What follows is a table of 7 point defects in crystals that contain fluorine with their gap between filled and empty levels and maximum atomic spin moment. None of the values is measured. All were calculated at the PBE level using GPAW. The structures used here were not relaxed with the same method. They had been relaxed earlier with r2SCAN.

| crystal | crystal structure | defect | gap between filled and empty levels (eV) | max. spin moment of an atom (μB) |
|---|---|---|---|---|
| CaMgF4 | P4/mmm | Ag-doped, cell of 24 atoms | 0.000 | 0.565 |
| Cs3RbF4 | Pm-3m | F vacancy (next to 6 Cs), cell of 31 atoms | 0.000 | 0.014 |
| NaAuF4 | I4/mcm | F interstitial, cell of 25 atoms | 0.029 | 0.308 |
| YScF6 | Fm-3m | Ti-doped, cell of 32 atoms | 0.117 | 0.792 |
| SrBrF | P4/nmm | S-doped, cell of 24 atoms | 0.626 | 0.436 |
| Al2GaF9 | Cmmm | O-doped, cell of 24 atoms | 0.755 | 0.509 |
| MgF2 | P3_121 | 16.7% O | 0.829 | 0.519 |

The maximum atomic spin moment and the gap between filled and empty levels do not appear to be connected in any evident way here.